**The change in volume per atom and substitution energy of point defects in crystals that contain niobium**

The table below lists the change in volume per atom and substitution energy of 15 point defects in crystals that contain niobium, all calculated with PET-MAD-S 1.6 in UPET.

| crystal | crystal structure | defect | change in volume (%) | substitution energy (eV) |
|---|---|---|---|---|
| NbB | Cmcm | Se-doped, cell of 28 atoms | 2.91 | 3.031 |
| Nb2C | Pnma | P-doped, cell of 24 atoms | 2.75 | 0.507 |
| Hf3NbC4 | R-3m | S-doped, cell of 32 atoms | 2.28 | -0.608 |
| Nb4WCN4 | P3m1 | S-doped, cell of 40 atoms | 1.70 | 0.253 |
| Zr2TaNb5N5 | Pmm2 | Sn-doped, cell of 26 atoms | 1.19 | 3.351 |
| Zr3NbC4 | R-3m | B-doped, cell of 32 atoms | 0.72 | 1.451 |
| TaNb2VN4 | Pmm2 | Hf-doped, cell of 32 atoms | 0.62 | -0.560 |
| TaNb3N4 | P-6m2 | Hf-doped, cell of 24 atoms | 0.60 | -0.845 |
| Nb | bcc | Sn-doped, cell of 32 atoms | 0.53 | -0.715 |
| Ta2NbN3 | P-6 | Zr-doped, cell of 36 atoms | 0.53 | -0.649 |
| Nb2Si3C5 | P3m1 | B-doped, cell of 40 atoms | 0.46 | 1.346 |
| Nb6BiSb | Pm-3 | In-doped, cell of 32 atoms | 0.16 | 1.115 |
| TaNbGa6 | P4/mmm | Zn-doped, cell of 32 atoms | -0.10 | 0.005 |
| TaNbCN | R-3m | W-doped, cell of 32 atoms | -0.60 | 2.082 |
| HfNbC2 | P4/mmm | Ta-doped, cell of 32 atoms | -0.71 | 0.637 |

In this table, the change in volume per atom and the substitution energy show no clear relation to each other. The highest substitution energy in the table belongs to Sn-doped Zr2TaNb5N5 (3.351 eV), while Hf-doped TaNb3N4 has the lowest (-0.845 eV). Each defect is taken to be neutral, and its energy is computed for atoms exchanged with the pure elements.